For this entry we calculated the maximum shift of a host atom and outward shift of the neighbours of 6 point defects in crystals that contain magnesium, using SevenNet-0+D3(BJ) as implemented in SevenNet.

\begin{tabular}{lrrrr}
\hline
crystal & crystal structure & defect & max. shift of a host atom (Å) & mean outward shift of neighbours (Å) \\
\hline
MgPbO2 & P4mm & Pb vacancy, cell of 31 atoms & 1.119 & 0.59 \\
Mg3Cl5F & P3m1 & F vacancy, cell of 35 atoms & 0.254 & 0.20 \\
MgMnO3 & R-3 & Mg vacancy, cell of 39 atoms & 0.166 & 0.06 \\
Mg4HfTiO8 & P222\_1 & O vacancy (site 2 of 4), cell of 27 atoms & 0.141 & 0.07 \\
MgZnO2 & P3m1 & Zn vacancy (site 3 of 3), cell of 47 atoms & 0.108 & 0.09 \\
Mg2Zn3O5 & Imm2 & Mg-on-Zn antisite (site 2 of 2), cell of 30 atoms & 0.021 & -0.02 \\
\hline
\end{tabular}

No crystal in the table has an outward shift of the neighbours above that of the Pb vacancy in MgPbO2 (0.59 Å) or below that of the Mg-on-Zn antisite in Mg2Zn3O5 (−0.02 Å). On the whole, the outward shift of the neighbours goes up as the maximum shift of a host atom goes up. Expect some exceptions. An exception to watch for is the Mg vacancy in MgMnO3. Its maximum shift of a host atom of 0.166 Å is above the 0.108 Å of the Zn vacancy in MgZnO2, and still its outward shift of the neighbours (0.06 Å) is smaller than that of the Zn vacancy in MgZnO2 (0.09 Å).